Calculated with PBE in Quantum ESPRESSO, the density, density of states near the Fermi level and mean nearest-neighbour distance of 10 crystals that contain boron are collected in the table below.

```
crystal          density (g/cm³)  DOS within 0.2 eV of the Fermi level (states/eV per atom)  mean nearest-neighbour distance (Å)
NbB (Cmcm)                  7.52                                                       0.24                                 2.15
BSbP2 (P-4m2)               4.42                                                       0.33                                 2.21
FeNiB (Fmmm)                7.78                                                       0.77                                 2.14
CrCoB8 (C2/m)               4.41                                                       0.33                                 1.79
W2B (I4/mcm)               16.87                                                       0.58                                 2.39
NbGe2B (R3m)                6.63                                                       0.34                                 2.40
NiB (CsCl type)             7.24                                                       0.46                                 2.18
CoPd3B2 (Fmm2)              9.84                                                       0.63                                 2.28
MoB4 (Immm)                 5.43                                                       0.08                                 1.86
Mn3CoB2 (Fmm2)              7.71                                                       1.13                                 2.13
```

As a rule, a higher density of states near the Fermi level goes with a higher density in this table, though not in every case. Mn3CoB2 and W2B go against this tendency. The density of states near the Fermi level of Mn3CoB2 is higher (1.13 states/eV per atom against 0.58 states/eV per atom), but its density is lower (7.71 g/cm³ against 16.87 g/cm³). Density of states near the Fermi level ranges from 0.08 states/eV per atom for MoB4 to 1.13 states/eV per atom for Mn3CoB2. Density of states near the Fermi level averages 0.70 states/eV per atom among the 3 crystals that contain cobalt and 0.40 states/eV per atom among the others.